The following 11 crystals of four elements were calculated with PET-OMAD-S, using UPET 0.3.1. For each crystal the table shows the formation energy, elastic constant C13 and bulk modulus.

<table>
<tr><th>crystal</th><th>structure</th><th>formation energy (eV/atom)</th><th>C13 (GPa)</th><th>bulk modulus (GPa)</th></tr>
<tr><td>TaW2MoN4</td><td>P3m1</td><td>−0.392</td><td>257</td><td>265.5</td></tr>
<tr><td>Hf2TiCN2</td><td>P3m1</td><td>−1.660</td><td>151</td><td>243.2</td></tr>
<tr><td>Ta2WSi3C6</td><td>P3m1</td><td>0.121</td><td>149</td><td>213.6</td></tr>
<tr><td>HfSiGeC</td><td>P3m1</td><td>−0.094</td><td>44</td><td>106.8</td></tr>
<tr><td>AlGa3InP5</td><td>R3m</td><td>−0.374</td><td>40</td><td>75.4</td></tr>
<tr><td>CaMg2SbN</td><td>P4/mmm</td><td>−0.844</td><td>26</td><td>71.9</td></tr>
<tr><td>Ga3In4As2P5</td><td>R3m</td><td>−0.246</td><td>36</td><td>65.2</td></tr>
<tr><td>MgPb2SeS2</td><td>P3m1</td><td>−0.791</td><td>43</td><td>56.0</td></tr>
<tr><td>Sr6TeCN2</td><td>P4/mmm</td><td>−0.424</td><td>15</td><td>44.6</td></tr>
<tr><td>Mg6Te2SeS3</td><td>P31m</td><td>−1.153</td><td>33</td><td>44.1</td></tr>
<tr><td>KNaHgTe2</td><td>P-4m2</td><td>−0.443</td><td>20</td><td>23.6</td></tr>
</table>

Crystals with a higher bulk modulus mostly have a higher elastic constant C13 as well, though this is a tendency and not a strict rule. Compare CaMg2SbN with MgPb2SeS2. Although CaMg2SbN has the higher bulk modulus (71.9 GPa versus 56.0 GPa), its elastic constant C13 of 26 GPa is lower than the 43 GPa of MgPb2SeS2. Of all the crystals listed, TaW2MoN4 has the highest bulk modulus, at 265.5 GPa. The lowest value belongs to KNaHgTe2, at 23.6 GPa.